For 8 crystals that contain cadmium, the table gives the elastic constant C13, elastic constant C44 and Poisson's ratio. These values come from calculations with PBEsol, carried out in the unnamed plane-wave code.

\begin{tabular}{lrrr}
\hline
crystal & C13 (GPa) & C44 (GPa) & Poisson's ratio \\
\hline
Cd2SiSnP4 (I-4) & 58.95 & 46.2 & 0.30 \\
MgCdO2 (P4/nmm) & 102.83 & 66.2 & 0.30 \\
Cd2BiSbO6 (R3) & 77.06 & 31.9 & 0.35 \\
CdBiO3 (R3) & 76.02 & 30.2 & 0.36 \\
CdSbO3 (R3) & 75.75 & 28.4 & 0.37 \\
Mg2ZnCdO4 (P3m1) & 94.21 & 26.3 & 0.38 \\
MgCd2O3 (P3m1) & 94.77 & 19.1 & 0.41 \\
CdO (wurtzite) & 91.23 & 17.9 & 0.43 \\
\hline
\end{tabular}

There is an inverse tendency here: a higher Poisson's ratio usually comes with a lower elastic constant C44.